## Minimum direct gap and ionisation energy of films with (11-20) faces

The minimum direct gap and ionisation energy of 12 films with (11-20) faces are tabulated below. I obtained them from calculations with PBEsol, carried out in VASP. Before these calculations, all structures had been relaxed with r2SCAN.

| crystal | crystal structure | film | minimum direct gap (eV) | ionisation energy (eV) |
|---|---|---|---|---|
| MgO(11-20) | wurtzite | 9.9 Å | 3.134 | 5.64 |
| Cd3Hg2Se2S3(11-20) | R3m | 8.6 Å | 1.099 | 5.68 |
| Ge2SnTe2Se(11-20) | P3m1 | 6.3 Å | 0.786 | 5.00 |
| B2PN(11-20) | R3m | 5.8 Å | 1.154 | 5.38 |
| ScInN2(11-20) | P3m1 | 7.1 Å | 1.441 | 4.62 |
| AlBPN(11-20) | P3m1 | 11.1 Å | 1.484 | 4.98 |
| Rb2PtC2(11-20) | P-3m1 | 8.2 Å | 0.522 | 2.42 |
| BaCd2P2(11-20) | P-3m1 | 6.7 Å | 0.502 | 3.86 |
| CdSiSbN(11-20) | P3m1 | 3.9 Å | 1.765 | 4.95 |
| LiTaO3(11-20) | R3c | 5.2 Å | 3.924 | 6.31 |
| MgCdSe2(11-20) | R3m | 10.8 Å | 1.801 | 5.92 |
| CsGeCl3(11-20) | R3m | 11.6 Å | 2.695 | 5.69 |

Crystals with a higher ionisation energy tend to have a larger minimum direct gap as well, though not in every case. I find that Cd3Hg2Se2S3(11-20) and CdSiSbN(11-20) break the tendency. Cd3Hg2Se2S3(11-20) has the higher ionisation energy (5.68 eV to 4.95 eV), while its minimum direct gap, 1.099 eV, is smaller than that of CdSiSbN(11-20), 1.765 eV. I compared MgO(11-20) and Cd3Hg2Se2S3(11-20): the ionisation energy is 5.64 eV for MgO(11-20) and 5.68 eV for Cd3Hg2Se2S3(11-20), nearly equal, while the minimum direct gap is 3.134 eV for MgO(11-20) and 1.099 eV for Cd3Hg2Se2S3(11-20).